# Mean nearest-neighbour distance, formation energy and density across crystals of three elements

For 12 crystals of three elements, mean nearest-neighbour distance, formation energy and density were calculated with MACE-MPA-0 in MACE and are tabulated below. The mean atomic mass requires no calculation beyond the formula.

```
crystal    structure  mean nearest-neighbour distance (Å)  formation energy (eV/atom)  density (g/cm³)  mean atomic mass (u)
InCuAg          P3m1                                 2.74                        0.09              9.0                    95
Co3Ni3Cu2       P4mm                                 2.49                        0.08              8.9                    60
Al8Si3C3          Cm                                 2.13                        0.07              2.7                    24
GaIn4Sb5         R3m                                 2.81                       -0.12              5.4                   114
Hg2PCl           R3m                                 2.58                       -0.17              6.6                   117
MnFeSi4         I422                                 2.43                       -0.25              4.9                    37
CrMoB4          Immm                                 1.94                       -0.31              6.3                    32
Sc6FeSb2       P-62m                                 2.84                       -0.58              4.8                    63
ZrTi3Si4          Pm                                 2.50                       -0.79              4.6                    43
ScAgSe2       P4/mmm                                 2.78                       -0.97              6.0                    78
TiNbN2          Imma                                 2.14                       -1.37              6.8                    42
Zr5HfN6         C2/m                                 2.28                       -1.76              8.2                    60
```

A higher mean atomic mass tends to go with a larger mean nearest-neighbour distance. Counter to this, the mean nearest-neighbour distance of Hg2PCl (2.58 Å) is smaller than that of Sc6FeSb2 (2.84 Å), although Hg2PCl has the higher mean atomic mass (117 u against 63 u). Extremes of mean nearest-neighbour distance: Sc6FeSb2 at 2.84 Å and CrMoB4 at 1.94 Å.